Using PET-MAD-S 1.6 in UPET 0.3.1, we calculated the volume per atom and density of 12 crystals of space group Cm, and the results are collected in the table below. The mean atomic mass is given by the formula of each crystal, not by the calculations.

| crystal | volume per atom (Å³) | mean atomic mass (u) | density (g/cm³) |
|---|---|---|---|
| In3BAs4 | 24.12 | 81.87 | 5.6 |
| CdHgSn3Se5 | 25.99 | 106.40 | 6.8 |
| GaB4P5 | 13.08 | 26.78 | 3.4 |
| Al5GaP6 | 20.48 | 32.54 | 2.6 |
| GaIn4As5 | 27.32 | 90.36 | 5.5 |
| Al6AsN5 | 12.07 | 25.57 | 3.5 |
| Al2Ga2SbAsP2 | 23.02 | 56.51 | 4.1 |
| WMo4As4P | 15.83 | 89.83 | 9.4 |
| Al5GaAs6 | 22.91 | 54.51 | 4.0 |
| Al5GaSb6 | 29.45 | 77.93 | 4.4 |
| ZrHfTi2Si8 | 15.27 | 49.18 | 5.3 |
| SnGeSiC | 18.30 | 57.86 | 5.3 |

No crystal in the table has a volume per atom above that of Al5GaSb6, which comes to 29.45 Å³, and none falls below that of Al6AsN5, at 12.07 Å³. On the whole, crystals with a higher mean atomic mass also have a larger volume per atom, though the rule is not strict.

The comparison of WMo4As4P with Al2Ga2SbAsP2 goes against the trend. With 89.83 u to 56.51 u, WMo4As4P has the higher mean atomic mass, but with 15.83 Å³ to 23.02 Å³, its volume per atom is the smaller of the two. The series Al5GaP6 20.48 Å³, Al5GaAs6 22.91 Å³, Al5GaSb6 29.45 Å³ shows the volume per atom increasing steadily as one element is swapped for the next one down its group.